Transverse speed of sound and mean nearest-neighbour distance of crystals that contain iron

The table lists transverse speed of sound and mean nearest-neighbour distance for 8 crystals that contain iron, all calculated with MACE-MPA-0 in MACE.

| crystal | transverse speed of sound (km/s) | mean nearest-neighbour distance (Å) |
|---|---|---|
| FeCoSi4 (R-3m) | 2.91 | 2.330 |
| FeTeS (P2_1/c) | 2.82 | 2.368 |
| FeCoNi (I4mm) | 2.91 | 2.490 |
| Fe4Co3Pt (Cmmm) | 2.79 | 2.495 |
| Ti2MnAl2FeCu2 (P-4m2) | 3.16 | 2.571 |
| MnFePdPt (Cmmm) | 2.32 | 2.628 |
| Ta2MnFe (P4/mmm) | 2.69 | 2.645 |
| Fe2Ni3Au3 (P-4m2) | 1.98 | 2.650 |

Of all entries, Fe2Ni3Au3 shows the largest mean nearest-neighbour distance (2.650 Å) and FeCoSi4 the smallest (2.330 Å). On the whole, crystals with a higher transverse speed of sound have a smaller mean nearest-neighbour distance, though not without exception. Against the trend, Ti2MnAl2FeCu2 has a mean nearest-neighbour distance of 2.571 Å, larger than the 2.368 Å of FeTeS, even though its transverse speed of sound of 3.16 km/s is higher than the 2.82 km/s of FeTeS.